The table lists the surface energy and mean nearest-neighbour distance of 14 films that contain tin, calculated with SevenNet-l3i5 in SevenNet 0.13.0.

\begin{tabular}{lrrrr}
\hline
crystal & crystal structure & film & surface energy (J/m²) & mean nearest-neighbour distance (Å) \\
\hline
TiCo2Sn(110) & Heusler & 8.5 Å & 1.30 & 2.5332 \\
Si2GeSnC2(100) & Imm2 & 4.7 Å & 1.26 & 1.9954 \\
HfSnO4(100) & Cmmm & 10.1 Å & 0.94 & 2.0395 \\
GeSnO4(100) & Cmmm & 6.5 Å & 0.76 & 1.9100 \\
CoCu3Sn4(10-10) & P-3m1 & 3.5 Å & 0.67 & 2.5674 \\
SrSnP(100) & P4/nmm & 6.5 Å & 0.59 & 2.6293 \\
MgSnAs2(11-20) & R3m & 8.6 Å & 0.40 & 2.5878 \\
TiSnPb2O6(100) & I4/m & 5.7 Å & 0.34 & 1.9960 \\
LaSn3(111) & Cu3Au type & 13.7 Å & 0.33 & 3.2319 \\
AuSn(10-10) & NiAs type & 7.5 Å & 0.32 & 2.8340 \\
SnSe(110) & rock salt & 10.5 Å & 0.32 & 2.9028 \\
BaSn(001) & Cmcm & 7.1 Å & 0.31 & 3.2886 \\
InSn(010) & C2/m & 4.9 Å & 0.30 & 3.1780 \\
Mg2Sn2As3(11-20) & R3m & 4.1 Å & 0.25 & 2.7413 \\
\hline
\end{tabular}

Of these, BaSn(001) has the largest mean nearest-neighbour distance (3.2886 Å) and GeSnO4(100) the smallest mean nearest-neighbour distance (1.9100 Å). Crystals with a larger mean nearest-neighbour distance mostly have a lower surface energy. Compare LaSn3(111) and Mg2Sn2As3(11-20): LaSn3(111) has the larger mean nearest-neighbour distance (3.2319 Å, 2.7413 Å), but the higher surface energy (0.33 J/m², 0.25 J/m²).